Formation energy, shear modulus, volume per atom and transverse speed of sound of crystals of three elements

Below are 14 crystals of three elements with their formation energy, shear modulus, volume per atom and transverse speed of sound. Each value was calculated in UPET with PET-OMAD-S.

```
crystal           formation energy (eV/atom)  shear modulus (GPa)  volume per atom (Å³)  transverse speed of sound (km/s)
PdPtSn8 (C222)                       -0.3128                 21.1                  23.4                             1.542
Ta2PtW (P4/mmm)                      -0.2800                 75.3                  16.4                             2.006
Lu3InP (Pm-3m)                       -0.6414                 37.1                  25.9                             2.078
Si4Ge5Pb (I-4m2)                      0.1029                 24.1                  23.0                             2.211
MgZn5Se6 (Pmm2)                      -0.7569                 24.9                  23.0                             2.241
In4PN3 (P-43m)                        0.0597                 38.6                  17.7                             2.488
LuScS3 (Pnma)                        -1.8243                 32.3                  20.6                             2.514
AlW2N (P6_3/mmc)                     -0.1107                 95.0                  12.6                             2.660
Al3GaIr4 (Im-3m)                     -0.7889                100.9                  13.4                             2.666
PdPt3As8 (R-3)                       -0.4788                 71.6                  17.9                             2.681
TaNbP2 (C2)                          -1.0665                100.3                  15.5                             3.340
Mo6SiGe (Pm-3)                       -0.2877                128.9                  14.6                             3.655
Zr3HfC4 (Pm-3m)                      -0.9514                143.1                  12.6                             4.169
AlB5N6 (P3m1)                        -1.1647                235.2                   6.6                             8.255
```

- As a rule of thumb, a larger volume per atom comes with a lower shear modulus in this table. Some crystals do not follow it.
- Lu3InP is an exception. Its volume per atom is larger than that of Si4Ge5Pb (25.9 Å³ against 23.0 Å³). Yet its shear modulus is higher: 37.1 GPa against 24.1 GPa.
- The highest shear modulus belongs to AlB5N6 (235.2 GPa). The lowest shear modulus belongs to PdPtSn8 (21.1 GPa).
- 3 crystals in the table contain aluminium. Their mean shear modulus is 143.7 GPa, against 63.4 GPa for the rest.